### Crystals of three elements: mean nearest-neighbour distance and formation energy

Below are the mean nearest-neighbour distance and formation energy of 12 crystals of three elements. All values were calculated with PBEsol, using CP2K 2026.2.

| crystal | mean nearest-neighbour distance (Å) | formation energy (eV/atom) |
|---|---|---|
| Ti3SiGe2 (P6_3/mmc) | 2.5668 | -0.482 |
| HfMoN2 (P312) | 2.2064 | -1.231 |
| ScAlN2 (P4/mmm) | 2.1513 | -1.626 |
| InPO4 (I4_1/amd) | 1.6740 | -1.944 |
| HfTiO4 (R-3m) | 2.0912 | -3.269 |
| Al4GaAs5 (I-4) | 2.4779 | -0.398 |
| TaAlO4 (I-4m2) | 1.9417 | -2.973 |
| BaCuO2 (Cmmm) | 2.1587 | -1.595 |
| PbBi2Te4 (I-4m2) | 3.1497 | -0.107 |
| TaNbC2 (P4/mmm) | 2.2143 | -0.691 |
| BaBiO3 (C2/m) | 2.2947 | -1.860 |
| ZnCd2Pd (Pmm2) | 2.7817 | -0.213 |

In most cases, a crystal whose mean nearest-neighbour distance is larger also has a higher formation energy. Compare HfTiO4 with InPO4: the mean nearest-neighbour distance is 2.0912 Å and 1.6740 Å, so HfTiO4 has the larger mean nearest-neighbour distance. The formation energy of HfTiO4 (-3.269 eV/atom) is nevertheless lower than that of InPO4 (-1.944 eV/atom). BaBiO3 and HfMoN2 deviate too: the larger mean nearest-neighbour distance belongs to BaBiO3 (2.2947 Å, against 2.2064 Å for HfMoN2), but so does the lower formation energy (-1.860 eV/atom, against -1.231 eV/atom). In the table, PbBi2Te4 has the largest mean nearest-neighbour distance, at 3.1497 Å, and InPO4 has the smallest mean nearest-neighbour distance, at 1.6740 Å.